Table of maximum zone-centre phonon frequency without LO shift and Young's modulus for crystals of space group I4_1md

The values of maximum zone-centre phonon frequency without LO shift and Young's modulus shown here for 16 crystals of space group I4_1md come from PBEsol calculations carried out in VASP 6.6.1. The mean atomic mass depends only on the formula, so it is not an outcome of the calculations.

```
crystal  mean atomic mass (u)  max. phonon at Γ, no LO shift (cm⁻¹)  Young's modulus (GPa)
MoAs                       85                                 293.9                    237
WAs                       129                                 279.6                    230
YAlGe                      63                                 403.2                    128
HfTiO4                     48                                 805.2                    272
SiCO4                      17                                2429.5                    179
LaAlSi                     65                                 426.1                    144
TaN                        97                                 599.4                    649
BaAlGe                     79                                 295.3                     80
IrSnO4                     62                                 762.2                    227
SrPdTe                    107                                 182.7                     62
BaPdTe                    124                                 168.1                     66
SiGeO4                     27                                 878.5                    404
SnSiO4                     35                                 854.9                    248
GeSnO4                     43                                 797.6                    245
MoP                        63                                 438.3                    310
CaPdTe                     91                                 208.9                     49
```

There is a general tendency here: where the maximum zone-centre phonon frequency without LO shift is higher, the Young's modulus is usually higher as well. Comparing SiCO4 and MoP shows an exception. The maximum zone-centre phonon frequency without LO shift is higher for SiCO4 (2429.5 cm⁻¹) than for MoP (438.3 cm⁻¹). The Young's modulus, however, is lower for SiCO4 (179 GPa) than for MoP (310 GPa).